### Calculated change in volume per atom, substitution energy and distance to the site's neighbours for cobalt-doped crystals

Calculated data: change in volume per atom, substitution energy and distance to the site's neighbours of 13 cobalt-doped crystals. Method: PET-OMat-S. Program: UPET 0.3.1.

| crystal | crystal structure | defect | change in volume (%) | substitution energy (eV) | mean distance to neighbours (Å) |
|---|---|---|---|---|---|
| Si3C | P-4m2 | Co-doped, cell of 32 atoms | -3.216 | -0.764 | 2.018 |
| Sn | diamond | Co-doped, cell of 32 atoms | -2.723 | 1.674 | 2.504 |
| NiPdSi2 | Pmn2_1 | Co-doped, cell of 32 atoms | -1.661 | -0.234 | 2.520 |
| Ti2AlN | P6_3/mmc | Co-doped, cell of 32 atoms | -1.018 | 1.230 | 2.885 |
| Pd | fcc | Co-doped, cell of 27 atoms | -0.920 | 0.039 | 2.746 |
| Ag | hcp | Co-doped, cell of 36 atoms | -0.904 | 1.423 | 2.883 |
| PtIr | Pmmn | Co-doped, cell of 32 atoms | -0.836 | -0.167 | 2.732 |
| Si11Ge | P3m1 | Co-doped, cell of 36 atoms | -0.741 | 1.891 | 2.253 |
| FeGe2 | I4/mcm | Co-doped, cell of 24 atoms | -0.379 | -0.035 | 2.544 |
| SiGe | Amm2 | Co-doped, −1.2% biaxial strain in the (100) plane, cell of 32 atoms | -0.101 | 1.783 | 2.306 |
| GaInN2 | P-4m2 | Co-doped, −2% biaxial strain in the (001) plane, cell of 32 atoms | -0.074 | 2.832 | 1.978 |
| TiNiSi2 | Pmmm | Co-doped, cell of 32 atoms | -0.066 | 0.122 | 2.606 |
| Li4NiHg2Sn | R3m | Co-doped, cell of 32 atoms | -0.012 | 0.716 | 2.687 |

Co-doped Ti2AlN has the largest distance to the site's neighbours in the table, 2.885 Å. Co-doped GaInN2 has the smallest distance to the site's neighbours, 1.978 Å. In this table, distance to the site's neighbours and substitution energy show no clear relation. Compare Co-doped Sn with Co-doped NiPdSi2. Distance to the site's neighbours: 2.504 Å and 2.520 Å, nearly the same. Substitution energy: 1.674 eV and -0.234 eV, clearly different. The defects are neutral. Their energies are for atoms exchanged with the pure elements.